For 11 crystals of space group R-3m that contain copper, this entry gives volume per atom and formation energy as obtained from LDA calculations in VASP. Only the formula is needed for the mean atomic mass, which is therefore not a result of the calculations.

| crystal | volume per atom (Å³) | mean atomic mass (u) | formation energy (eV/atom) |
|---|---|---|---|
| CuInS2 | 21.86 | 60.6 | -0.43 |
| In2CuIrSn2 | 20.81 | 120.5 | -0.13 |
| Mg2CuAg3 | 16.85 | 72.6 | -0.10 |
| Mg2Cu3Au | 14.54 | 72.7 | -0.25 |
| Ni4CuAuSn2 | 13.17 | 91.6 | -0.17 |
| CuPt | 13.15 | 129.3 | -0.07 |
| ZnCu | 11.94 | 64.5 | -0.07 |
| NbCuN2 | 11.94 | 46.1 | -0.71 |
| AlCu6Ir | 11.76 | 75.1 | 0.01 |
| NiCu3 | 10.67 | 62.3 | 0.00 |
| Ni2Cu5 | 10.63 | 62.2 | -0.01 |

Crystals with a higher formation energy tend to have a smaller volume per atom. Against the trend, Mg2CuAg3 combines a higher formation energy than NbCuN2 (-0.10 eV/atom versus -0.71 eV/atom) with a larger volume per atom (16.85 Å³ versus 11.94 Å³). AlCu6Ir shows the highest formation energy in the table (0.01 eV/atom), while NbCuN2 shows the lowest (-0.71 eV/atom). Volumes from LDA are usually slightly smaller than measured ones, which makes the densities slightly too high.